Here we look at 11 crystals that contain zinc. Their bulk modulus and volume per atom were calculated with Stillinger-Weber, using LAMMPS, and are given in the table. These results do not tell us if all the crystals can be made in practice. Some of them have only been described on paper.

```
crystal      structure  bulk modulus (GPa)  volume per atom (Å³)
Zn3Cd2SeS4          Cm               72.31                  22.4
CdZnS2          Pmc2_1               70.59                  22.2
ZnCdTe2             Cm               47.79                  31.0
Zn10Te3SeS6         P1               84.94                  22.8
Zn7Se2S5           R3m               83.35                  20.7
Zn2CdTe2S           Cm               67.97                  26.9
Zn2Hg3Te4Se       Imm2               47.80                  30.4
Zn3TeSe2          Imm2               74.61                  24.7
Zn5Te2Se2S         R3m               86.90                  24.6
Zn2HgS3         P6_3mc               86.04                  21.5
Zn3Te2Se         I-4m2               66.65                  26.5
```

Zn5Te2Se2S comes out with the highest bulk modulus in the table, 86.90 GPa, while ZnCdTe2 has the lowest, 47.79 GPa. Crystals with a larger volume per atom mostly have a lower bulk modulus. One case that goes against this is Zn5Te2Se2S compared with CdZnS2. With a volume per atom of 24.6 Å³ against 22.2 Å³, Zn5Te2Se2S has the larger volume per atom, but its bulk modulus of 86.90 GPa is higher than the 70.59 GPa of CdZnS2.